This table contains 8 point defects in crystals that contain selenium together with their maximum gap near the Fermi level and distance to the site's neighbours, each calculated with HSE06 as implemented in VASP.

| crystal | crystal structure | defect | max. gap near the Fermi level (eV) | mean distance to neighbours (Å) |
|---|---|---|---|---|
| Bi2SeO2 | I4/mmm | 25% Ga | 1.5 | 1.90 |
| SrCuSeF | P4/nmm | 25% Na | 2.3 | 2.32 |
| Sn4Se7S | – | Cl-doped, sheet, cell of 36 atoms | 1.5 | 2.82 |
| PbSe | rock salt | 6.25% Na | 0.7 | 3.07 |
| MgPSe3 | – | Bi-doped, sheet, cell of 40 atoms | 1.3 | 2.58 |
| CdSe | wurtzite | 12.5% Be | 1.8 | 2.32 |
| Ge2TeSe | – | 11.1% Br, sheet | 1.0 | 2.96 |
| Ag2WSe4 | – | Ta-doped, sheet, cell of 28 atoms | 1.4 | 2.42 |

The distance to the site's neighbours ranges from 1.90 Å for Bi2SeO2 with 25% Ga to 3.07 Å for PbSe with 6.25% Na. With some exceptions, the crystals with a larger distance to the site's neighbours are those with a smaller maximum gap near the Fermi level. SrCuSeF with 25% Na and Bi2SeO2 with 25% Ga do not follow this trend. SrCuSeF with 25% Na has the larger distance to the site's neighbours (2.32 Å against 1.90 Å), but its maximum gap near the Fermi level is larger (2.3 eV against 1.5 eV).